## Crystals that contain oxygen: density and volume per atom

Listed below are the density and volume per atom of 7 crystals that contain oxygen. All values were obtained from calculations with BLYP+D3 in VASP.

\begin{tabular}{lrrr}
\hline
crystal & structure & density (g/cm³) & volume per atom (Å³) \\
\hline
MgO2 & Pa-3 & 3.20 & 9.75 \\
Al2O3 & R-3 & 3.73 & 9.09 \\
TiO2 & I4\_1/amd & 3.80 & 11.62 \\
BaO2 & I4/mmm & 5.35 & 17.51 \\
Cu2O & Pn-3m & 5.90 & 13.43 \\
SnO2 & rutile & 6.58 & 12.68 \\
CdO & rock salt & 7.60 & 14.02 \\
\hline
\end{tabular}

As a rule, the crystals with the larger volume per atom are also those with the higher density. BaO2 and SnO2 run against this tendency. Although BaO2 has the larger volume per atom (17.51 Å³, compared with 12.68 Å³ for SnO2), its density of 5.35 g/cm³ is lower than the 6.58 g/cm³ of SnO2. The density follows from two quantities, the mean atomic mass and the volume per atom. Their quotient, taken with u and Å³ and multiplied by 1.6605, is the density in g/cm³. Of the crystals listed, BaO2 has the largest volume per atom, at 17.51 Å³, and Al2O3 the smallest, at 9.09 Å³.